Calculations with SCAN in VASP 6.6.1 were carried out for 15 crystals of three elements, and the resulting effective electron mass, band gap and effective hole mass are tabulated below. Structures relaxed beforehand with r2SCAN were used. Mean atomic masses are taken from the chemical formula and are not results of the calculations.

```
crystal,structure,electron mass (mₑ),band gap (eV),hole mass (mₑ),mean atomic mass (u)
ZnHgS2,Cm,0.1,0.8,0.3,83
Cd3SeS2,Cm,0.1,1.2,0.3,80
InBN2,R3m,0.2,1.1,0.4,38
Zn3SeS2,Cm,0.2,2.2,0.4,57
Si5SnC6,Cm,0.3,1.2,0.5,28
Sc3InN4,P2_1/m,0.5,1.2,0.6,38
Cu3AgBr4,P-43m,0.2,0.7,0.6,77
MgZn4O5,I-4m2,0.2,1.5,0.7,37
Si3Ge3N8,Pm,0.4,3.8,1.3,30
K2SnAs2,Ibam,0.2,1.2,1.4,69
Ag2PtCl6,Fm-3m,0.5,1.7,1.7,69
YNbO4,P2/c,2.0,3.8,1.8,41
SiGeO4,P-3m1,0.5,4.7,1.9,27
ZnGeO3,R3c,0.2,2.3,2.5,37
Sc2Si2O7,C2/m,1.9,4.9,3.0,23
```

The mean effective hole mass is 2.0 mₑ for the 5 crystals that contain oxygen and 0.8 mₑ for all others in the table. Where the band gap is larger, the effective hole mass is usually larger too. Cd3SeS2 does not follow this tendency. Compared with Cu3AgBr4, it has the larger band gap (1.2 eV against 0.7 eV), but the smaller effective hole mass (0.3 mₑ against 0.6 mₑ).